## Table of density and lattice parameter a for crystals of space group P6_3/mmc that contain silicon

The density and lattice parameter a given below were computed for 6 crystals of space group P6_3/mmc that contain silicon at the PBEsol level, with ABINIT used for all runs.

```
crystal,density (g/cm³),a (Å)
CoSi,5.01,3.87
ScHfSi,7.74,4.65
HfBeSi,8.63,3.69
ZrSi,4.15,4.59
Si,2.33,3.82
MgHfSi,7.36,4.44
```

No consistent tendency linking lattice parameter a to density can be made out from these data.